Computed surface energy and band gap for films with (110) faces that contain nitrogen

For 8 films with (110) faces that contain nitrogen, the surface energy and band gap were calculated with PBEsol in GPAW 26.7.0. The results are given in the following table.

| crystal | crystal structure | film | surface energy (J/m²) | band gap (eV) |
|---|---|---|---|---|
| MgSiN2(110) | I-42d | 14.7 Å | 2.20 | 2.8 |
| TaMo2SbN2(110) | P4mm | 8.7 Å | 1.30 | 0.0 |
| ZrNF(110) | half-Heusler | 5.5 Å | 1.23 | 2.5 |
| Ti2NbN3(110) | I4/mmm | 8.6 Å | 1.44 | 0.0 |
| BC2N(110) | P222_1 | 10.2 Å | 3.40 | 0.3 |
| HfTiN2(110) | P4/mmm | 10.9 Å | 1.53 | 0.0 |
| TiNbCN(110) | P4/mmm | 6.5 Å | 1.59 | 0.0 |
| Ca2ZnN2(110) | I4/mmm | 10.0 Å | 0.66 | 1.0 |

The 3 crystals that contain titanium have a mean band gap of 0.0 eV, compared with 1.3 eV for the remaining crystals. Within this set of crystals, the band gap shows no evident dependence on the surface energy.